Below, 6 crystals of three elements are compared by their effective electron mass and electronic permittivity. Every entry is a calculated result, obtained with PBEsol in VASP 6.6.1. The structures were not relaxed at the level used here. They were relaxed beforehand with PBE.

```json
[
  {"crystal": "SiGe5N8", "structure": "I-4", "electron mass (mₑ)": 0.2, "electronic relative permittivity": 5.7},
  {"crystal": "Al2CS", "structure": "R3m", "electron mass (mₑ)": 0.3, "electronic relative permittivity": 7.2},
  {"crystal": "Cs2BrCl", "structure": "R-3m", "electron mass (mₑ)": 0.4, "electronic relative permittivity": 2.5},
  {"crystal": "BaSr3F8", "structure": "Pm-3m", "electron mass (mₑ)": 0.5, "electronic relative permittivity": 2.3},
  {"crystal": "Sr3CdF8", "structure": "Pm-3m", "electron mass (mₑ)": 0.6, "electronic relative permittivity": 2.4},
  {"crystal": "ScInN2", "structure": "R-3m", "electron mass (mₑ)": 0.7, "electronic relative permittivity": 9.4}
]
```

The effective electron mass ranges from 0.2 mₑ for SiGe5N8 to 0.7 mₑ for ScInN2. In this table, the effective electron mass and the electronic permittivity show no clear relation.